Volume per atom and formation energy of crystals that contain zinc

Listed below are the volume per atom and formation energy of 12 crystals that contain zinc, as calculated with PBE in VASP. Unlike the other columns, the mean atomic mass is simply worked out from the formula.

| crystal | structure | volume per atom (Å³) | mean atomic mass (u) | formation energy (eV/atom) |
|---|---|---|---|---|
| K2ZnTe2 | Ibam | 36.85 | 79.8 | -0.875 |
| Zn5Te2SeS2 | C222_1 | 24.37 | 72.5 | -0.609 |
| Zn2PI | Cm | 23.03 | 72.2 | -0.204 |
| ZnCu2PbS4 | I-4 | 21.33 | 66.0 | -0.363 |
| Tb4Zn4CoGe6 | Cmc2_1 | 20.21 | 92.8 | -0.463 |
| LiZn | P4/mmm | 14.90 | 36.2 | -0.156 |
| Ba3Mg2ZnB3O9F3 | R3 | 14.05 | 36.2 | -2.840 |
| Zn2CdO3 | C2 | 13.80 | 48.5 | -1.267 |
| CaMgZnN2 | P2/c | 13.02 | 31.6 | -0.603 |
| ZnWO3 | C2/m | 11.75 | 59.4 | -1.615 |
| Zn3BeO4 | Cm | 10.91 | 33.6 | -1.676 |
| Mg6ZnCd3O10 | Pm | 10.88 | 35.4 | -2.020 |

On the whole, a higher mean atomic mass tends to come with a larger volume per atom. This does not hold for ZnWO3 and LiZn. The mean atomic mass of ZnWO3 is higher (59.4 u against 36.2 u), but its volume per atom of 11.75 Å³ is smaller than the 14.90 Å³ of LiZn. The mean volume per atom is 12.28 Å³ for the 5 crystals that contain oxygen and 21.96 Å³ for all others. Of all crystals here, Mg6ZnCd3O10 comes out with the smallest volume per atom, 10.88 Å³. At the other end is K2ZnTe2, with 36.85 Å³.